The table below has 11 sheets that contain hydrogen in it. The columns are electron affinity, layer spacing and band gap. None of it is measured. It all comes from r2SCAN+D3(BJ) runs in VASP.

| crystal | form | electron affinity (eV) | layer spacing (Å) | band gap (eV) |
|---|---|---|---|---|
| MgAl2H8 | 3 layers | 2.845 | 5.7289 | 5.283 |
| AlHO2 | 2 layers | 0.725 | 5.9669 | 5.168 |
| ScHO2 | 2 layers | 0.659 | 6.4661 | 4.908 |
| LiHO | 2 layers | 0.627 | 4.1482 | 4.646 |
| CaH2O2 | 2 layers | 0.649 | 4.7802 | 4.471 |
| MgH2O2 | 3 layers | 0.561 | 4.6043 | 4.093 |
| SnH4N2F2 | 2 layers | 2.116 | 4.8427 | 4.087 |
| Mg2H2O3 | 2 layers | 0.544 | 7.2320 | 3.444 |
| ZnCdH4O4 | 2 layers | 1.520 | 4.5772 | 2.737 |
| CdH2O2 | 2 layers | 1.958 | 4.5971 | 2.594 |
| SiH | 3 layers | 2.951 | 5.0031 | 2.339 |

Compare the band gap with the electron affinity. There's no clear pattern in this table. Now group them. Crystals that contain oxygen: 8 of them, mean electron affinity 0.905 eV. All the others: mean electron affinity 2.637 eV.